**Computed net spin moment per atom, Drude plasma energy and product of resistivity and mean free path, crystals that contain cobalt**

This table gives calculated net spin moment per atom, Drude plasma energy and product of resistivity and mean free path of 6 crystals that contain cobalt. The calculations were done with PBEsol in VASP.

\begin{tabular}{lrrrr}
\hline
crystal & structure & net moment per atom (μB) & Drude plasma energy (eV) & resistivity × mean free path (×10⁻¹⁶ Ω m²) \\
\hline
AlCoCu2 & P4mm & 0.1 & 4.4 & 11.55 \\
Al2Co2Cu & R3m & 0.6 & 5.2 & 9.33 \\
Co2NiAg & Pmm2 & 1.0 & 5.8 & 7.95 \\
CoCu2Pt & Pmmm & 0.5 & 5.6 & 7.60 \\
AlCo & NiAs type & 0.3 & 5.4 & 7.59 \\
CoCu & P4/mmm & 0.8 & 6.5 & 6.34 \\
\hline
\end{tabular}

Net spin moment per atom and Drude plasma energy mostly change together, with larger net spin moments per atom going along with higher Drude plasma energies. Compare Al2Co2Cu and CoCu2Pt. With 0.6 μB, the net spin moment per atom of Al2Co2Cu is larger than the 0.5 μB of CoCu2Pt, yet its Drude plasma energy, 5.2 eV, is lower than 5.6 eV. The largest net spin moment per atom belongs to Co2NiAg with 1.0 μB, the smallest net spin moment per atom to AlCoCu2 with 0.1 μB. Splitting the table by whether the crystals contain aluminium gives a mean net spin moment per atom of 0.3 μB for those 3 and 0.8 μB for the others.